Computed Young's modulus, isotopically pure lattice thermal conductivity at 300 K, band gap and mean nearest-neighbour distance of crystals of space group I-42m

For 7 crystals of space group I-42m, the table gives the Young's modulus, isotopically pure lattice thermal conductivity at 300 K, band gap and mean nearest-neighbour distance that GPAW 26.7.0 yields at the PBEsol level.

| crystal | Young's modulus (GPa) | lattice thermal conductivity at 300 K, single isotopes (W/(m K)) | band gap (eV) | mean nearest-neighbour distance (Å) |
|---|---|---|---|---|
| Al4Sb2AsP | 87.8 | 29.34 | 0.6 | 2.48 |
| Si7Sn | 133.8 | 36.06 | 0.3 | 2.38 |
| Al4SbAs3 | 91.9 | 37.95 | 1.0 | 2.49 |
| Al4As3P | 103.7 | 43.83 | 1.2 | 2.41 |
| MgAl2Se4 | 46.6 | 9.68 | 2.0 | 2.44 |
| Si7Ge | 148.2 | 52.44 | 0.4 | 2.36 |
| MgGa2Se4 | 47.2 | 8.57 | 1.1 | 2.46 |

Crystals with a higher Young's modulus mostly have a higher isotopically pure lattice thermal conductivity at 300 K as well. An exception is Si7Sn, whose Young's modulus of 133.8 GPa is higher than that of Al4SbAs3 (91.9 GPa), while its isotopically pure lattice thermal conductivity at 300 K, 36.06 W/(m K), is lower than that of Al4SbAs3, 37.95 W/(m K). Of all entries, Si7Ge has the highest Young's modulus, at 148.2 GPa, and MgAl2Se4 has the lowest, at 46.6 GPa.